## Substitution energy, density of states near the Fermi level, distance to the site's neighbours and change in volume per atom of point defects in crystals that contain selenium

Below are 7 point defects in crystals that contain selenium with their substitution energy, density of states near the Fermi level, distance to the site's neighbours and change in volume per atom. All values were calculated with PBE+D3(BJ) using VASP 6.6.1.

\begin{tabular}{lrrrrrr}
\hline
crystal & crystal structure & defect & substitution energy (eV) & DOS within 0.4 eV of the Fermi level (states/eV per atom) & mean distance to neighbours (Å) & change in volume (\%) \\
\hline
TaWSe4 & P-6m2 & In-doped, cell of 24 atoms & 3.65 & 0.62 & 2.7001 & 3.633 \\
TaNbTe2Se2 & P-6m2 & Al-doped, cell of 24 atoms & 2.14 & 0.71 & 2.6285 & 0.722 \\
PtSnSe4 & P-3m1 & Bi-doped, cell of 24 atoms & 1.21 & 0.30 & 2.9851 & 0.928 \\
TaMoSeS3 & P3m1 & I-doped, cell of 24 atoms & 0.69 & 0.36 & 2.7287 & 0.368 \\
Pt4Te3Se3S2 & P3m1 & P-doped, cell of 36 atoms & -0.17 & 0.30 & 2.3743 & -1.372 \\
PtTeSe & P3m1 & Rh-doped, cell of 27 atoms & -0.26 & 0.30 & 2.5731 & -0.516 \\
Sn2TeSeS2 & P3m1 & I-doped, +1\% biaxial strain in the (0001) plane, cell of 24 atoms & -0.88 & 0.24 & 3.0903 & 0.809 \\
\hline
\end{tabular}

The substitution energy and the density of states near the Fermi level broadly move together: crystals with a higher substitution energy generally have a higher density of states near the Fermi level. For In-doped TaWSe4 and Al-doped TaNbTe2Se2 the order is different: In-doped TaWSe4 has the higher substitution energy (3.65 eV versus 2.14 eV), while its density of states near the Fermi level (0.62 states/eV per atom) is lower than that of Al-doped TaNbTe2Se2 (0.71 states/eV per atom). The mean substitution energy is 2.16 eV over the 3 crystals that contain tantalum and -0.03 eV over the remainder. Of all the entries, In-doped TaWSe4 has the highest substitution energy, at 3.65 eV. The lowest substitution energy, -0.88 eV, is found for I-doped Sn2TeSeS2.